### Calculated formation energy and minimum direct gap for crystals of space group I-4 that contain sulfur

Using VASP and r2SCAN, the formation energy and minimum direct gap were calculated for 13 crystals of space group I-4 that contain sulfur, as listed in the table below.

```
crystal     formation energy (eV/atom)  minimum direct gap (eV)
GeCS4                           0.0558                    2.528
InAsS4                         -0.3307                    2.680
GaAsS4                         -0.3631                    2.469
BPS4                           -0.3710                    2.929
MoSnS4                         -0.3970                    0.258
InTlAg2S4                      -0.4021                    0.227
AlAsS4                         -0.5389                    2.247
AlTlAg2S4                      -0.5694                    0.874
In2HgS4                        -0.6041                    1.553
ZnIn2S4                        -0.8206                    2.095
TiSnS4                         -0.8336                    1.579
Li2GaInS4                      -1.1773                    3.134
ZrHfTiSiS8                     -1.2752                    0.881
```

The minimum direct gap does not follow the formation energy in any clear way here.